### Formation energy and transverse speed of sound of crystals of space group R-3 from calculation

In what follows, 11 crystals of space group R-3 are compared by their formation energy and transverse speed of sound, all calculated with MACE-MPA-0 in MACE 0.3.16.

\begin{tabular}{lrr}
\hline
crystal & formation energy (eV/atom) & transverse speed of sound (km/s) \\
\hline
Na6CuAgO4 & -1.11 & 1.8 \\
AlGa8Ni6 & -0.43 & 3.0 \\
IrRu3Se8 & -0.42 & 3.5 \\
LaScB2O6 & -3.23 & 3.4 \\
Mn5CuSe6 & -0.37 & 1.8 \\
ZnPbCl6 & -0.85 & 1.7 \\
ScAlO3 & -3.37 & 5.0 \\
LaZn2SbO6 & -2.13 & 2.8 \\
Cd2SiGeO6 & -1.73 & 3.8 \\
PdPt3Te8 & -0.32 & 1.6 \\
YAlO3 & -3.32 & 3.8 \\
\hline
\end{tabular}

Crystals with a higher formation energy mostly have a lower transverse speed of sound. One exception is IrRu3Se8: its formation energy is higher than that of Na6CuAgO4 (−0.42 eV/atom against −1.11 eV/atom), yet its transverse speed of sound, 3.5 km/s, is higher than that of Na6CuAgO4, 1.8 km/s. Cd2SiGeO6 and LaScB2O6 likewise run against the tendency, since Cd2SiGeO6 combines a higher formation energy (−1.73 eV/atom versus −3.23 eV/atom for LaScB2O6) with a transverse speed of sound of 3.8 km/s, which is higher than the 3.4 km/s found for LaScB2O6. Splitting the table, the 6 crystals that contain oxygen average −2.48 eV/atom in formation energy, and the rest −0.48 eV/atom.

As with any calculations of this type, they do not establish that all of these crystals can be made, and some exist only on paper.